Density, electron–phonon coupling constant and phonon-limited resistivity at 300 K for a set of crystals of space group P3m1

This table contains the density, electron–phonon coupling constant and phonon-limited resistivity at 300 K of 13 crystals of space group P3m1. All values were obtained from calculations with r2SCAN in the unnamed plane-wave code.

| crystal | density (g/cm³) | electron–phonon coupling λ | resistivity from phonons at 300 K (μΩ cm) |
|---|---|---|---|
| In3NiPd | 9.00 | 0.197 | 8.1 |
| TiNbN | 6.61 | 0.243 | 33.6 |
| Ta2NbCN2 | 12.44 | 0.306 | 21.8 |
| PtTeSe | 9.35 | 0.314 | 49.9 |
| Ta3VCN3 | 12.90 | 0.321 | 32.9 |
| Ti3NbAl2N2 | 4.96 | 0.328 | 27.0 |
| NbWCN | 11.75 | 0.356 | 29.5 |
| In2AuPd2 | 11.01 | 0.425 | 11.5 |
| Ga2Cu3Ag | 8.70 | 0.481 | 8.2 |
| TiTa3N2 | 13.10 | 0.523 | 21.7 |
| TaNbSi2C4 | 6.39 | 0.813 | 104.4 |
| ZrHf2VN4 | 10.49 | 0.817 | 90.9 |
| ZrHfAsC | 9.14 | 1.228 | 110.5 |

Within this table, the phonon-limited resistivity at 300 K and the density show no clear relation to each other. The density ranges from 4.96 g/cm³ for Ti3NbAl2N2 to 13.10 g/cm³ for TiTa3N2.